Below are the maximum gap near the Fermi level and maximum atomic spin moment of 8 arsenic-doped crystals. All values were calculated with HSE06@PBE, using GPAW 26.7.0. The structures used here are those relaxed with PBEsol.

```
crystal,crystal structure,defect,max. gap near the Fermi level (eV),max. spin moment of an atom (μB)
Si2N2O,Cmc2_1,"As-doped, cell of 30 atoms",3.0,0.3
La3YO6,P3m1,"As-doped, cell of 30 atoms",2.7,0.2
GaInSeS,–,"As-doped, sheet, cell of 36 atoms",1.3,0.2
Al2SeS,–,"As-doped, sheet, cell of 32 atoms",1.4,0.2
Mg4Te3Se,P-4m2,"As-doped, cell of 32 atoms",1.8,0.2
Ta2O5,Pbam,"As-doped, cell of 28 atoms",2.0,0.3
KBe2BO3F2,R32,"As-doped, cell of 36 atoms",2.7,0.3
MgCdSeS,R3m,"As-doped, cell of 28 atoms",1.2,0.2
```

A larger maximum gap near the Fermi level generally goes with a larger maximum atomic spin moment. As-doped La3YO6 and As-doped Ta2O5 run against this tendency. As-doped La3YO6 has the larger maximum gap near the Fermi level, 2.7 eV against 2.0 eV, but its maximum atomic spin moment, 0.2 μB, is smaller than the 0.3 μB of As-doped Ta2O5.

Highest value of maximum gap near the Fermi level: As-doped Si2N2O, 3.0 eV. Lowest value: As-doped MgCdSeS, 1.2 eV. For the 4 crystals that contain selenium, the maximum gap near the Fermi level averages 1.4 eV, compared with 2.6 eV for all others.